**Table of crystals of two elements with their volume per atom and Fermi velocity**

For 13 crystals of two elements, the table gives volume per atom and Fermi velocity. Everything in it was computed with PBE in GPAW 26.7.0. The mean atomic mass is taken from the formula, not from any of the calculations.

| crystal | structure | mean atomic mass (u) | volume per atom (Å³) | mean Fermi velocity (×10⁵ m/s) |
|---|---|---|---|---|
| SiSn | rock salt | 73.4 | 22.51 | 12.64 |
| SiGe2 | I4/mmm | 57.8 | 18.67 | 11.19 |
| HfC2 | P6/mmm | 67.5 | 9.71 | 8.86 |
| GaTe | CsCl type | 98.7 | 25.03 | 8.63 |
| HgTe | rock salt | 164.1 | 28.93 | 7.49 |
| LuAu2 | I4/mmm | 189.6 | 20.44 | 7.25 |
| TaC | zinc blende | 96.5 | 14.12 | 6.79 |
| SrSi2 | I4/mmm | 47.9 | 28.64 | 5.13 |
| VIr3 | Cu3Au type | 156.9 | 14.07 | 4.53 |
| TiTa | WC type | 114.4 | 18.04 | 3.05 |
| CoCu | CsCl type | 61.2 | 11.49 | 3.02 |
| YSc | R-3m | 66.9 | 28.31 | 2.63 |
| V2Cl | C222 | 45.8 | 15.15 | 2.23 |

Of all the crystals listed, HgTe has the largest volume per atom and HfC2 the smallest volume per atom: 28.93 Å³ and 9.71 Å³, respectively. There's no clear trend linking the Fermi velocity to the volume per atom among these crystals. Volumes from PBE are typically slightly too large, so the densities are slightly underestimated.